Here we look at 8 films that contain osmium. For each one, PBEsol calculations in the unnamed code gave the work function, mean nearest-neighbour distance and surface energy shown in the table.

```
crystal        crystal structure    film  work function (eV)  mean nearest-neighbour distance (Å)  surface energy (J/m²)
LiOsO3(11-20)               R-3c   7.6 Å               5.240                               1.8612                  1.432
RuOsB4(110)                 Pmm2  12.2 Å               5.473                               1.9090                  2.351
OsSi(001)                  P2_13  11.9 Å               4.953                               2.3701                  3.026
ThOs2Si2(100)             I4/mmm   6.3 Å               4.356                               2.5177                  2.562
Al2RhOs(110)             Heusler  16.9 Å               4.966                               2.5622                  2.602
ScOs2(10-10)            P6_3/mmc  13.4 Å               3.742                               2.6243                  2.733
Pt4Os(10-11)                R-3m   7.1 Å               5.633                               2.6283                  2.340
Rb2OsBr6(111)              Fm-3m  11.9 Å               5.025                               2.7182                  0.077
```

Start with the extremes: the surface energy is highest for OsSi(001), at 3.026 J/m², and lowest for Rb2OsBr6(111), at 0.077 J/m². Compare the surface energy and work function columns: a higher surface energy tends to go with a smaller work function. One pair that goes against it is RuOsB4(110) (surface energy 2.351 J/m², work function 5.473 eV) and Rb2OsBr6(111) (surface energy 0.077 J/m², work function 5.025 eV). RuOsB4(110) has the higher surface energy, yet its work function is larger.